The table lists the electronic permittivity and elastic constant C11 of 13 crystals that contain nitrogen, calculated with PBEsol in VASP 6.6.1.

| crystal | electronic relative permittivity | C11 (GPa) |
|---|---|---|
| CsNO3 (R3m) | 2.26 | 29 |
| GaNO4 (I-4) | 3.13 | 94 |
| Sr2BIN2 (R-3m) | 4.04 | 80 |
| ScNO4 (I4_1/amd) | 4.21 | 191 |
| Li4BrN (R-3m) | 4.45 | 85 |
| Ca2NCl (R-3m) | 4.74 | 135 |
| AlBN2 (P-4m2) | 4.86 | 565 |
| GaAl3N4 (P-4m2) | 4.90 | 393 |
| AlBN2 (P3m1) | 4.94 | 436 |
| Hf2SN2 (P-3m1) | 8.88 | 311 |
| Sc2AlInN4 (R3m) | 9.08 | 410 |
| HfZnN2 (I4_1/amd) | 9.56 | 415 |
| Y2ScGaN4 (R-3m) | 10.39 | 334 |

Crystals with a higher electronic permittivity tend to have a higher elastic constant C11 as well. The tendency does not hold for Y2ScGaN4 and AlBN2 (P-4m2). Although Y2ScGaN4 has a higher electronic permittivity, 10.39 compared with 4.86, its elastic constant C11 of 334 GPa is lower than the 565 GPa of AlBN2 (P-4m2). Y2ScGaN4 shows the highest electronic permittivity, 10.39. At the other end, CsNO3 has the lowest electronic permittivity, 2.26.